Each row is one of 19 crystals that contain antimony, and the columns give its mean nearest-neighbour distance, transverse speed of sound and bulk modulus as calculated with PET-OMat-S using UPET.

| crystal | mean nearest-neighbour distance (Å) | transverse speed of sound (km/s) | bulk modulus (GPa) |
|---|---|---|---|
| In2AuSb3 (Cc) | 2.748 | 0.8 | 39.61 |
| CuAgSb2 (P-3m1) | 2.748 | 1.5 | 62.41 |
| Mn2NiAuSb2 (R3m) | 2.591 | 1.8 | 88.64 |
| ZnFe2HgSb4 (P-3m1) | 2.635 | 1.9 | 76.32 |
| Ga3InSb4 (I-42m) | 2.718 | 2.1 | 41.61 |
| In2SbP (P-4m2) | 2.685 | 2.2 | 45.60 |
| LiMgSb (half-Heusler) | 2.754 | 2.2 | 41.25 |
| Al2GaInSb4 (Pm) | 2.714 | 2.3 | 43.52 |
| Li6Sb2Se3S3 (P1) | 2.502 | 2.3 | 20.43 |
| Al4BiSb3 (Cm) | 2.709 | 2.4 | 44.84 |
| Ga3In2SbAs4 (Cm) | 2.544 | 2.4 | 50.91 |
| AlGa5Sb3P3 (R3) | 2.471 | 2.6 | 55.75 |
| InBSbN (P3m1) | 1.907 | 2.6 | 80.71 |
| Ga2B2Sb3P (Fmm2) | 2.246 | 2.8 | 72.58 |
| TaNb3Sb2As2 (Pmm2) | 2.697 | 2.8 | 143.22 |
| AlGa3Sb2P6 (P1) | 2.427 | 2.8 | 55.87 |
| Ti4Co3IrSb4 (P-43m) | 2.572 | 2.9 | 132.94 |
| Al3GaSbAs2P (Cm) | 2.472 | 3.1 | 62.43 |
| Al4SbAsP2 (I-4) | 2.439 | 3.5 | 68.62 |

In most cases a crystal with a higher transverse speed of sound than another has a smaller mean nearest-neighbour distance. Li6Sb2Se3S3 and TaNb3Sb2As2 break the rule: TaNb3Sb2As2 has a higher transverse speed of sound (2.8 km/s against 2.3 km/s) and still a larger mean nearest-neighbour distance (2.697 Å against 2.502 Å).